### Crystals that contain selenium: heat capacity at 300 K and mean nearest-neighbour distance

The following 7 crystals that contain selenium were calculated with PET-OMAD-S in UPET 0.3.1, and the table gives their heat capacity at 300 K and mean nearest-neighbour distance.

| crystal | isobaric heat capacity at 300 K (J/(K·mol of atoms)) | mean nearest-neighbour distance (Å) |
|---|---|---|
| MgSe (R3m) | 23.1 | 2.5693 |
| Ba5Se4S (Immm) | 24.9 | 3.2393 |
| MgPbTeSe (R3m) | 25.0 | 2.9076 |
| Zn2SeS (P-4m2) | 23.2 | 2.3587 |
| Cd4Te3Se (Cm) | 24.3 | 2.7268 |
| Te5Se (P1) | 24.5 | 2.8526 |
| KAu3Se2 (P-3m1) | 24.9 | 2.6401 |

In this table the heat capacity at 300 K is highest for MgPbTeSe and lowest for MgSe, with values of 25.0 J/(K·mol of atoms) and 23.1 J/(K·mol of atoms). In general, the mean nearest-neighbour distance is larger where the heat capacity at 300 K is higher. The relation is a tendency, not a rule. A counterexample is KAu3Se2 against Te5Se: its heat capacity at 300 K is higher (24.9 J/(K·mol of atoms) against 24.5 J/(K·mol of atoms)), but its mean nearest-neighbour distance of 2.6401 Å is smaller than the 2.8526 Å of Te5Se.